# Computed lattice parameter a, density and minimum optical phonon frequency for crystals of space group Pmm2 that contain carbon

For 9 crystals of space group Pmm2 that contain carbon, the table gives the lattice parameter a, density and minimum optical phonon frequency. These are calculated values, obtained with PET-MAD-S 1.6 in UPET.

| crystal | a (Å) | density (g/cm³) | min. optical phonon at Γ (cm⁻¹) |
|---|---|---|---|
| Ge5C3 | 3.32 | 5.873 | 111.57 |
| Sn5C3 | 3.59 | 6.684 | 58.88 |
| Ti2Mo2CN3 | 3.02 | 7.157 | -91.96 |
| NbMoCN | 2.96 | 8.286 | 186.58 |
| TaVSnC | 3.01 | 8.675 | -87.57 |
| TaNb3C4 | 3.16 | 9.090 | 102.44 |
| Pb5C3 | 3.71 | 9.556 | 15.58 |
| Hf2SiC | 3.05 | 10.102 | 10.17 |
| Ta2SiC | 2.94 | 11.713 | 109.67 |

In this table, NbMoCN has the highest minimum optical phonon frequency, at 186.58 cm⁻¹, and Ti2Mo2CN3 the lowest, at -91.96 cm⁻¹. Knowing the lattice parameter a of a crystal here tells you little about its minimum optical phonon frequency. Along Ge5C3 111.57 cm⁻¹, Sn5C3 58.88 cm⁻¹, Pb5C3 15.58 cm⁻¹, where one element moves down its group and the rest stays the same, the minimum optical phonon frequency goes down at every step. Negative values in the frequency table below are how imaginary phonon frequencies are listed. Where one appears, the structure is not stable as given. One caution: calculations of this type do not show which of these crystals can be made, and some of them exist only on paper.